A comparison of density of states near the Fermi level, density and lattice parameter a across crystals of space group P-6m2 that contain nitrogen

For this report I calculated the density of states near the Fermi level, density and lattice parameter a of 9 crystals of space group P-6m2 that contain nitrogen, using AM05 in SIESTA, and the results are gathered in the table below.

| crystal | DOS within 0.2 eV of the Fermi level (states/eV per atom) | density (g/cm³) | a (Å) |
|---|---|---|---|
| VMoN2 | 0.39 | 7.93 | 2.833 |
| TiMoN2 | 0.58 | 7.45 | 2.874 |
| NbW2CN2 | 0.29 | 13.46 | 2.896 |
| TaMoN2 | 0.51 | 12.40 | 2.933 |
| NbMoN2 | 0.43 | 8.84 | 2.936 |
| Ta2NbCN2 | 0.39 | 12.68 | 2.957 |
| ScV2N2Cl | 0.63 | 4.87 | 3.005 |
| ScV2BrN2 | 0.69 | 5.56 | 3.070 |
| ScV2IN2 | 0.71 | 6.10 | 3.128 |

In most cases a higher density goes with a lower density of states near the Fermi level. TaMoN2 goes against this. Its density is higher than that of VMoN2 (12.40 g/cm³ against 7.93 g/cm³), yet its density of states near the Fermi level is higher (0.51 states/eV per atom against 0.39 states/eV per atom). The series VMoN2 0.39 states/eV per atom, NbMoN2 0.43 states/eV per atom, TaMoN2 0.51 states/eV per atom replaces one element by the next one down the same group, and the density of states near the Fermi level increases every time. If the table is split into the 3 crystals that contain scandium and the remainder, the mean density of states near the Fermi level is 0.68 states/eV per atom for the first group and 0.43 states/eV per atom for the second.